### Calculated transverse speed of sound, density and volume per atom of crystals of two elements

With WC in SIESTA 5.4.2, the transverse speed of sound, density and volume per atom were calculated for 14 crystals of two elements, and the table collects the results. The mean atomic mass is not a result of the calculations but follows from the formula.

| crystal | transverse speed of sound (km/s) | density (g/cm³) | volume per atom (Å³) | mean atomic mass (u) |
|---|---|---|---|---|
| SiC7 (P-43m) | 10.027 | 3.35 | 6.951 | 14.02 |
| Mg2Si (antifluorite) | 4.946 | 1.97 | 21.531 | 25.56 |
| AlP (zinc blende) | 4.430 | 2.32 | 20.750 | 28.98 |
| HfC (rock salt) | 3.869 | 12.89 | 12.274 | 95.25 |
| MgAl3 (Cmmm) | 3.767 | 2.47 | 17.691 | 26.31 |
| GaP (zinc blende) | 3.629 | 4.08 | 20.513 | 50.35 |
| SiGe3 (P-4m2) | 3.303 | 4.52 | 22.571 | 61.49 |
| Ti3Cu (Pm-3n) | 3.185 | 5.72 | 15.035 | 51.79 |
| Li2Zn (P6/mmm) | 2.769 | 3.03 | 14.468 | 26.42 |
| InP (zinc blende) | 2.603 | 4.68 | 25.887 | 72.90 |
| ZnO (zinc blende) | 2.568 | 5.71 | 11.823 | 40.69 |
| GaSb (wurtzite) | 2.321 | 5.47 | 29.039 | 95.74 |
| YAg (CsCl type) | 2.131 | 7.16 | 22.812 | 98.39 |
| HgSe (zinc blende) | 1.174 | 7.78 | 29.835 | 139.78 |

The transverse speed of sound ranges from 1.174 km/s for HgSe to 10.027 km/s for SiC7. Where the transverse speed of sound is higher, the mean atomic mass is mostly lower. An exception is HfC: its transverse speed of sound is higher than that of Li2Zn (3.869 km/s against 2.769 km/s), yet its mean atomic mass is higher (95.25 u against 26.42 u). Among the crystals, 3 contain silicon. Their mean transverse speed of sound is 6.092 km/s, that of the others 2.950 km/s.